We calculated the substitution energy and maximum atomic spin moment of 6 point defects in crystals that contain tantalum with PBEsol, running GPAW 26.7.0, and the values are set out in the table below.

| crystal | crystal structure | defect | substitution energy (eV) | max. spin moment of an atom (μB) |
|---|---|---|---|---|
| TaNbAl6 | C2/m | Fe-doped, cell of 24 atoms | 1.188 | 2.6 |
| TaSe2 | – | V-doped, sheet, cell of 36 atoms | 0.260 | 1.1 |
| Ba2TaRuO6 | Fm-3m | Mo-doped, cell of 40 atoms | 2.876 | 0.7 |
| TaCu3S4 | P-43m | Ni-doped, cell of 32 atoms | 0.471 | 0.6 |
| MgTa2O6 | Pmn2_1 | P-doped, cell of 36 atoms | 6.914 | 0.2 |
| TaBO4 | I4_1/amd | Cd-doped, cell of 36 atoms | 9.170 | 0.1 |

Where the substitution energy was higher, the maximum atomic spin moment was mostly smaller. One exception was Fe-doped TaNbAl6: its substitution energy was higher than that of V-doped TaSe2 (1.188 eV against 0.260 eV), yet its maximum atomic spin moment, 2.6 μB, was larger than the 1.1 μB of V-doped TaSe2. The highest substitution energy in the table was that of Cd-doped TaBO4, 9.170 eV, and the lowest was that of V-doped TaSe2, 0.260 eV.

Only neutral defects were considered, with energies defined for exchange of atoms with the pure elements.